## Calculated minimum optical phonon frequency, maximum zone-centre phonon frequency without LO shift and mean nearest-neighbour distance: crystals of space group R-3m

The table below lists the minimum optical phonon frequency, maximum zone-centre phonon frequency without LO shift and mean nearest-neighbour distance of 9 crystals of space group R-3m, calculated with PET-OMat-S in UPET 0.3.1.

| crystal | min. optical phonon at Γ (cm⁻¹) | max. phonon at Γ, no LO shift (cm⁻¹) | mean nearest-neighbour distance (Å) |
|---|---|---|---|
| Hf2Ta3N5 | 73.43 | 542 | 2.228 |
| SrHfH6 | −544.91 | 1415 | 2.008 |
| Zr2W3N5 | −82.12 | 538 | 2.196 |
| Li4BrCl3 | 59.29 | 382 | 2.608 |
| CoPd6Pt | 59.98 | 195 | 2.652 |
| ZnFe2Co4Si | 146.59 | 334 | 2.409 |
| Zr2SiC | 153.40 | 546 | 2.447 |
| Os6GeAs | −32.45 | 269 | 2.548 |
| Cd2BiCl | −52.75 | 92 | 3.067 |

With 153.40 cm⁻¹, the minimum optical phonon frequency of Zr2SiC is the highest in this table. The minimum optical phonon frequency of SrHfH6, −544.91 cm⁻¹, is the lowest. The minimum optical phonon frequency does not follow the mean nearest-neighbour distance in any clear way here.

Look for negative values among the phonon frequencies below. Each one marks an imaginary frequency, and this means the structure is not stable as it stands.